## Films with (100) faces: density of states near the Fermi level, net spin moment per atom and work function

We calculated the density of states near the Fermi level, net spin moment per atom and work function of 7 films with (100) faces. The method was LDA. The program was SIESTA 5.4.2. The results are collected in the table below. All structures had been relaxed in advance. That relaxation used PBEsol, a different method.

| crystal | crystal structure | film | DOS within 0.2 eV of the Fermi level (states/eV per atom) | net moment per atom (μB) | work function (eV) |
|---|---|---|---|---|---|
| NiPd(100) | C2/m | 17.1 Å | 1.7 | 0.54 | 5.336 |
| Co3Pd(100) | Imm2 | 5.1 Å | 1.3 | 1.42 | 4.490 |
| Co2Sb(100) | P4/nmm | 3.7 Å | 1.3 | 0.83 | 4.521 |
| CoPd(100) | Pmmn | 6.6 Å | 1.2 | 1.12 | 4.550 |
| Co4Pd2Pt(100) | – | 10 Å, Pt at the surface | 1.1 | 1.17 | 5.257 |
| V2Ga4In(100) | – | 9 Å, In at the surface | 0.7 | 0.14 | 4.071 |
| Mn2Au5(100) | C2/m | 9.0 Å | 0.5 | 1.23 | 4.880 |

Let us start with the net spin moment per atom. Co3Pd(100) has the largest net spin moment per atom in the table, at 1.42 μB. V2Ga4In(100) has the smallest, at 0.14 μB. The density of states near the Fermi level does not rise or fall in any clear way with the net spin moment per atom. For these crystals, the two seem unrelated. Let us compare averages. The 4 crystals that contain cobalt have a mean net spin moment per atom of 1.14 μB. The rest have a mean net spin moment per atom of 0.64 μB.